Calculated data: densities of states near the Fermi level of 9 crystals of space group P4/mmm. Method: r2SCAN. Program: VASP 6.6.1. Relaxation of the structures was done earlier, with PBE. Unlike the other columns, the mean atomic mass is derived from the formula.

```
crystal	mean atomic mass (u)	DOS within 0.2 eV of the Fermi level (states/eV per atom)
SrCaCu2Se4	71.3	0.291
Al2NiCu	44.1	0.215
ZnNiCu2	62.8	0.282
Mn2Cr2C	45.2	1.081
MgFeO2	28.0	0.276
Ba2SbI	130.8	0.119
Ti2Co5NiW2	81.7	0.655
Al5Co	32.3	0.385
Al3Ni5Ge2	52.0	0.395
```

Density of states near the Fermi level says little about mean atomic mass in this set. No clear pattern shows. Density of states near the Fermi level ranges from 0.119 states/eV per atom for Ba2SbI to 1.081 states/eV per atom for Mn2Cr2C.